### Point defects in crystals that contain chlorine: change in volume per atom and distance to the site's neighbours

This table gives calculated change in volume per atom and distance to the site's neighbours for 11 point defects in crystals that contain chlorine. All values come from r2SCAN calculations that we run in VASP 6.6.1.

| crystal | crystal structure | defect | change in volume (%) | mean distance to neighbours (Å) |
|---|---|---|---|---|
| Rb2PdCl6 | Fm-3m | K-doped, cell of 36 atoms | −0.69 | 3.48 |
| PbClF | P4/nmm | I-doped, cell of 24 atoms | 4.17 | 3.45 |
| BaClF | P4/nmm | I-doped, cell of 24 atoms | 3.50 | 3.43 |
| PbCl2 | Pnma | 12.5% Sb | 2.99 | 3.14 |
| KNaCl2 | P4/mmm | Se-doped, cell of 32 atoms | 1.23 | 3.10 |
| SrCl2 | fluorite | Br-doped, cell of 24 atoms | 1.22 | 3.09 |
| Cs2AgBiCl6 | Fm-3m | Pb-doped, cell of 40 atoms | 4.15 | 2.78 |
| Mg4AsBr3Cl2 | P-62m | 12.5% Cu | −0.81 | 2.59 |
| CsClO3 | P2_1/m | 25% Se | 1.25 | 1.67 |
| ZrBN2Cl | I-4m2 | C-doped, cell of 25 atoms | 1.45 | 1.45 |
| CaHClO | P6_3mc | 25% P | 11.59 | 1.41 |

The distance to the site's neighbours ranges from 1.41 Å for CaHClO with 25% P up to 3.48 Å for K-doped Rb2PdCl6. In this table, the change in volume per atom and the distance to the site's neighbours show no clear relation. With a change in volume per atom of 1.23 % for Se-doped KNaCl2 and 1.25 % for CsClO3 with 25% Se, the two crystals are almost equal in this respect, yet the distance to the site's neighbours is 3.10 Å for Se-doped KNaCl2 and 1.67 Å for CsClO3 with 25% Se.